Table of mean nearest-neighbour distance and density for crystals of space group I4/mmm

We calculate the mean nearest-neighbour distance and density of 8 crystals of space group I4/mmm. We use MACE-MPA-0 and run the calculations in MACE. The table below shows the results. Mean atomic mass is a property of the formula. It is not an output of the calculations.

| crystal | mean nearest-neighbour distance (Å) | mean atomic mass (u) | density (g/cm³) |
|---|---|---|---|
| K2MgF4 | 2.215 | 25 | 2.70 |
| Al5Ni2 | 2.588 | 36 | 4.29 |
| BaFe2As2 | 2.530 | 80 | 6.77 |
| LaMn2Ge2 | 2.616 | 79 | 7.01 |
| Cu3Sn | 2.721 | 77 | 8.91 |
| In2Pd | 2.915 | 112 | 9.05 |
| TaNiSi2 | 2.630 | 74 | 9.11 |
| Ag3Pt4 | 2.818 | 158 | 15.85 |

The table shows a trend. The mean nearest-neighbour distance is usually larger in crystals whose density is higher. An exception is BaFe2As2 against Al5Ni2: BaFe2As2 has the higher density of the two (6.77 g/cm³ against 4.29 g/cm³), yet its mean nearest-neighbour distance of 2.530 Å is smaller than that of Al5Ni2 (2.588 Å).